I ran WC calculations in GPAW for 19 crystals of space group P3m1 that contain sulfur, and the table collects the resulting band gaps. All structures were first relaxed with PBEsol, and the calculations start from those. Unlike the other values, the mean atomic mass comes straight from the chemical formula.

| crystal | band gap (eV) | mean atomic mass (u) |
|---|---|---|
| Zn2Cd2SeS3 | 1.05 | 66.34 |
| Cd2TeS | 0.00 | 96.12 |
| Hg4SeS3 | 0.00 | 122.19 |
| ZnHgTeS | 0.00 | 106.41 |
| Zn3Cd3SeS5 | 1.11 | 64.39 |
| MnCdS2 | 0.31 | 57.87 |
| Zn2HgS3 | 0.62 | 71.25 |
| Zn4SeS3 | 1.49 | 54.58 |
| Zn2Sn2SeS3 | 0.56 | 67.92 |
| CdSnPbS3 | 0.32 | 89.08 |
| Mg3Cd3SeS5 | 1.57 | 54.12 |
| Mg6SeS5 | 2.63 | 32.09 |
| MgCdHgS3 | 0.72 | 72.25 |
| Mg2Zn2SeS3 | 1.72 | 44.32 |
| ZnHgPbS3 | 0.67 | 94.89 |
| Zn3HgTe2SeS | 0.00 | 95.37 |
| Zn6SeS5 | 1.51 | 52.63 |
| Hg2SeS | 0.00 | 128.05 |
| TiSnS | 0.00 | 66.21 |

As a rule of thumb, the mean atomic mass and the band gap pull in opposite directions here: where the mean atomic mass is higher, the band gap tends to be smaller. ZnHgPbS3 and TiSnS break the pattern. With 94.89 u, ZnHgPbS3 has the higher mean atomic mass (against 66.21 u for TiSnS), while its band gap of 0.67 eV is larger than the 0.00 eV of TiSnS. MgCdHgS3 and MnCdS2 also go against the trend. With 72.25 u, the mean atomic mass of MgCdHgS3 is higher than the 57.87 u of MnCdS2, but its band gap is larger, at 0.72 eV compared with 0.31 eV.